Calculations were carried out with GPAW at the PBE+D3(BJ) level for 9 films with (110) faces. The band gap and electron affinity obtained are listed below. The calculations were based on structures relaxed in advance with PBEsol.

| crystal | crystal structure | film | band gap (eV) | electron affinity (eV) |
|---|---|---|---|---|
| Mg2Si(110) | antifluorite | 8.9 Å | 0.51 | 3.273 |
| GaSb(110) | zinc blende | 4.3 Å | 0.94 | 3.851 |
| AlN(110) | rock salt | 8.6 Å | 1.05 | 3.486 |
| GaP(110) | zinc blende | 11.6 Å | 1.18 | 4.101 |
| Zn3TeSe2(110) | – | 12 Å, Te at the surface | 1.44 | 3.593 |
| C(110) | diamond | 6.3 Å, H-capped | 2.26 | 1.053 |
| NaI(110) | rock salt | 9.0 Å | 3.30 | 2.384 |
| CsCl(110) | CsCl type | 23.0 Å | 4.51 | 0.916 |
| KF(110) | rock salt | 20.6 Å | 4.71 | 0.898 |

The largest band gap in the table is found for KF(110) (4.71 eV), and the smallest for Mg2Si(110) (0.51 eV). A tendency is observed for the band gap to be smaller where the electron affinity is larger. A departure from this tendency is seen for GaP(110) and Mg2Si(110). Although the electron affinity of GaP(110) (4.101 eV) is larger than that of Mg2Si(110) (3.273 eV), its band gap is larger, at 1.18 eV against 0.51 eV.